The 10 films with (010) faces in the table below were calculated with PET-OMat-S+D3(BJ) in UPET, and for each we give the surface energy and mean nearest-neighbour distance.

\begin{tabular}{lrrrr}
\hline
crystal & crystal structure & film & surface energy (J/m²) & mean nearest-neighbour distance (Å) \\
\hline
BaSbBr(010) & Fdd2 & 12.8 Å & 0.39 & 3.05 \\
BaCl2(010) & Pnma & 7.0 Å & 0.42 & 3.02 \\
CsRbSiI5Br(010) & Imm2 & 15.9 Å & 0.17 & 2.89 \\
Cd2HgTe2S(010) & Imm2 & 4.5 Å & 0.32 & 2.64 \\
ZnCdSe2(010) & Pmc2\_1 & 14.4 Å & 0.46 & 2.50 \\
Al2GaInS6(010) & Cm & 3.7 Å & 0.58 & 2.24 \\
Y2AlGaN4(010) & Cm & 5.2 Å & 1.26 & 1.96 \\
MgZnO2(010) & Cm & 8.1 Å & 1.46 & 1.94 \\
SrSiN2(010) & P2\_1/c & 10.9 Å & 1.84 & 1.91 \\
Si2GeN4(010) & P2\_1/m & 4.5 Å & 2.84 & 1.70 \\
\hline
\end{tabular}

The mean nearest-neighbour distance is largest for BaSbBr(010) (3.05 Å) and smallest for Si2GeN4(010) (1.70 Å). On the whole, the surface energy falls as the mean nearest-neighbour distance rises. One exception is given by BaSbBr(010) and CsRbSiI5Br(010): the mean nearest-neighbour distance is larger for BaSbBr(010) (3.05 Å) than for CsRbSiI5Br(010) (2.89 Å), while the surface energy is higher for BaSbBr(010) (0.39 J/m²) than for CsRbSiI5Br(010) (0.17 J/m²).